For 20 crystals that contain nickel, the table gives the density of states near the Fermi level, degree of spin polarisation near the Fermi level and net spin moment per atom. These values come from calculations with PBE, carried out in FLEUR MaX-R8.1. Before these calculations, the structures had been relaxed with a different method, PBEsol.

```
crystal                DOS within 0.2 eV of the Fermi level (states/eV per atom)  degree of spin polarisation (%)  net moment per atom (μB)
FeCoNi (Pmm2)                                                              0.764                               55                       1.6
Fe5Ni3Pt2 (P2/m)                                                           0.630                               38                       1.6
Fe4Ni3Pt (C2/m)                                                            0.601                               39                       1.6
Fe4Ni5Pt (P2/m)                                                            0.746                               46                       1.4
MnFeNi6 (Fm-3m)                                                            0.749                               34                       1.2
FeNiPdRh (Pmmm)                                                            0.760                               10                       1.2
LaGdNi4 (F-43m)                                                            0.495                                9                       1.2
Co2NiPt (P4/mmm)                                                           0.990                               64                       1.2
Mn2Ni4PdPt (Pmmm)                                                          0.963                               10                       1.2
MnCoNi6 (Pmm2)                                                             1.159                               56                       1.1
Co2Ni2Pt (R-3m)                                                            1.197                               73                       1.0
Fe3NiB2 (Fmm2)                                                             0.702                               15                       1.0
Co4NiCu2Ir (P2/m)                                                          1.178                               59                       0.9
MnFeNi5Ru (Pmm2)                                                           1.061                                2                       0.9
FeNiB (Ima2)                                                               0.778                               34                       0.7
CoNiCu (P3m1)                                                              1.044                               67                       0.7
AlFeNi3Pd3 (P-4m2)                                                         0.733                               43                       0.6
CoNi2Ru (R-3m)                                                             1.342                               33                       0.6
CoNiRu (I4mm)                                                              1.413                                4                       0.4
NiCuPt (half-Heusler)                                                      1.427                               73                       0.3
```

The highest density of states near the Fermi level in the table belongs to NiCuPt, at 1.427 states/eV per atom, and the lowest to LaGdNi4, at 0.495 states/eV per atom. As a rule, though not a strict one, the crystals with a higher density of states near the Fermi level are those with a smaller net spin moment per atom.

The tendency does not always hold. For MnCoNi6 the density of states near the Fermi level is 1.159 states/eV per atom, for AlFeNi3Pd3 it is 0.733 states/eV per atom. The net spin moment per atom of MnCoNi6 is 1.1 μB, which is larger than the 0.6 μB of AlFeNi3Pd3. FeCoNi and LaGdNi4 also fail to follow the pattern. The values 0.764 states/eV per atom and 0.495 states/eV per atom give FeCoNi the higher density of states near the Fermi level, but FeCoNi reaches a net spin moment per atom of 1.6 μB, which is larger than the 1.2 μB of LaGdNi4.